### The mean nearest-neighbour distance, layer spacing and density of states near the Fermi level of sheets that contain tellurium

Using GPAW with PBE+D3(BJ), the mean nearest-neighbour distance, layer spacing and density of states near the Fermi level were calculated for 9 sheets that contain tellurium, and the results are gathered in the table.

| crystal | form | mean nearest-neighbour distance (Å) | layer spacing (Å) | DOS within 0.2 eV of the Fermi level (states/eV per atom) |
|---|---|---|---|---|
| SrZrTe6 | 2 layers | 3.0654 | 12.65 | 0.357 |
| HfTe2 | turned 180°, Te over Hf | 2.8748 | 6.75 | 0.288 |
| Tl2GePbTe2 | turned 180°, Te over Tl | 2.8142 | 12.14 | 0.099 |
| TiTe2 | 3 layers | 2.7479 | 6.43 | 0.478 |
| TaTeSe | 4 layers | 2.6603 | 6.53 | 0.857 |
| NbTeSe | turned 180°, Se over Te | 2.6575 | 7.05 | 1.031 |
| HfTeS | turned 180°, Te over S | 2.6528 | 6.86 | 0.216 |
| TiTeSe | 2 layers | 2.6090 | 6.26 | 0.425 |
| PtTeSe | parallel, Te over Te | 2.5989 | 4.99 | 0.224 |

Broadly, crystals with a larger layer spacing also tend to have a larger mean nearest-neighbour distance. Still, there are departures from the trend, such as HfTeS and TiTe2. Here HfTeS has the larger layer spacing, at 6.86 Å against 6.43 Å, while its mean nearest-neighbour distance is smaller, at 2.6528 Å against 2.7479 Å.

The tendency fails for NbTeSe and HfTe2 too. Here NbTeSe is the one with the larger layer spacing, 7.05 Å as opposed to 6.75 Å, while its mean nearest-neighbour distance is smaller than that of HfTe2 (2.6575 Å and 2.8748 Å). At one end of the range sits SrZrTe6, with a mean nearest-neighbour distance of 3.0654 Å. At the other end is PtTeSe, with 2.5989 Å.